Calculated ionisation energy and band gap of films that contain magnesium

This section turns to 7 films that contain magnesium, whose ionisation energy and band gap were computed with WC as implemented in SIESTA and are listed in the table that follows. The crystal structures used in these calculations had previously been relaxed with r2SCAN.

```
crystal          crystal structure    film  ionisation energy (eV)  band gap (eV)
MgCd2S3(100)                Pmn2_1   8.2 Å                    6.19           2.30
MgTi2O5(001)                  Cmcm   5.0 Å                    5.80           2.68
MgHgTe2(11-20)                 R3m   9.2 Å                    5.43           1.54
MgZn4Te5(11-20)                R3m   6.5 Å                    5.36           1.85
MgZnO2(010)                 Pmc2_1  11.2 Å                    5.03           1.87
Mg2SnS3(10-10)               P-3m1  13.1 Å                    4.17           1.19
Mg4ZnO5(100)                  C2/m  17.2 Å                    4.08           0.31
```

Of all the crystals listed, MgTi2O5(001) shows the largest band gap (2.68 eV), while the smallest band gap belongs to Mg4ZnO5(100) (0.31 eV). In most cases, a crystal whose ionisation energy is higher than that of another also has the larger band gap of the two, though some pairs depart from this pattern. An exception can be seen in MgHgTe2(11-20) compared with MgZnO2(010), since MgHgTe2(11-20) has a higher ionisation energy (5.43 eV as opposed to 5.03 eV) but a smaller band gap (1.54 eV as opposed to 1.87 eV).